The table gives calculated work function and surface energy for 14 films with (111) faces. The calculations were done in the unnamed code at the PBEsol level.

| crystal | crystal structure | film | work function (eV) | surface energy (J/m²) |
|---|---|---|---|---|
| CeAl3(111) | Cu3Au type | 14.9 Å | 3.48 | 1.31 |
| Th3Na(111) | Cu3Au type | 14.3 Å | 3.54 | 0.93 |
| V(111) | bcc | 7.7 Å | 3.83 | 2.98 |
| Mo(111) | bcc | 6.3 Å | 4.01 | 3.50 |
| NbCd3(111) | Cu3Au type | 7.3 Å | 4.18 | 1.54 |
| Ti3Ag(111) | Cu3Au type | 11.7 Å | 4.28 | 1.90 |
| GdPt3(111) | Cu3Au type | 9.4 Å | 4.29 | 1.75 |
| Ga2Au(111) | antifluorite | 14.1 Å | 4.35 | 0.79 |
| NiSi2(111) | fluorite | 9.3 Å | 4.54 | 1.22 |
| PdTe2(111) | Pa-3 | 7.6 Å | 4.86 | 0.59 |
| AlFe3(111) | Cu3Au type | 6.2 Å | 4.96 | 2.38 |
| Ni3Cu(111) | Cu3Au type | 6.0 Å | 5.19 | 2.15 |
| MnPt3(111) | Cu3Au type | 15.6 Å | 5.33 | 2.01 |
| TiPt3(111) | Cu3Au type | 9.0 Å | 5.35 | 2.02 |

Mo(111) comes out with the highest surface energy in the table, 3.50 J/m², while PdTe2(111) has the lowest, 0.59 J/m². Comparing the work function with the surface energy does not show a clear pattern for these crystals.